Current results on minimum optical phonon frequency, maximum zone-centre phonon frequency without LO shift and mean nearest-neighbour distance for crystals that contain copper

I have now computed minimum optical phonon frequency, maximum zone-centre phonon frequency without LO shift and mean nearest-neighbour distance for 8 crystals that contain copper with MACE-MPA-0, running MACE 0.3.16, and the results are collected in the following table. Unlike the other columns, the mean atomic mass needs no calculation beyond the formula.

```
crystal	mean atomic mass (u)	min. optical phonon at Γ (cm⁻¹)	max. phonon at Γ, no LO shift (cm⁻¹)	mean nearest-neighbour distance (Å)
AlCu (P4/mmm)	45.3	190	241.0	2.625
Cu6RhIr (P-6m2)	84.6	68	232.5	2.598
NiCu3 (I4/mmm)	62.3	164	243.9	2.546
CoCu5 (P2/m)	62.8	91	236.9	2.522
Al2Co2CuPt (P-4m2)	71.7	-47	369.7	2.466
Ba2LaVCu2O8 (P4/mmm)	51.4	-338	591.5	2.113
CuH (wurtzite)	32.3	90	1118.5	1.724
Cu4SiCO6 (C2)	32.5	56	1461.8	1.612
```

On the whole, a smaller mean nearest-neighbour distance is mostly found in the crystals whose maximum zone-centre phonon frequency without LO shift is higher. The trend fails for AlCu and Cu6RhIr. AlCu leads in maximum zone-centre phonon frequency without LO shift, 241.0 cm⁻¹ to 232.5 cm⁻¹, and yet its mean nearest-neighbour distance of 2.625 Å is larger than the 2.598 Å of Cu6RhIr.

In the table of phonon frequencies, I list imaginary frequencies as negative numbers. A negative entry therefore means that the structure is not stable in this form.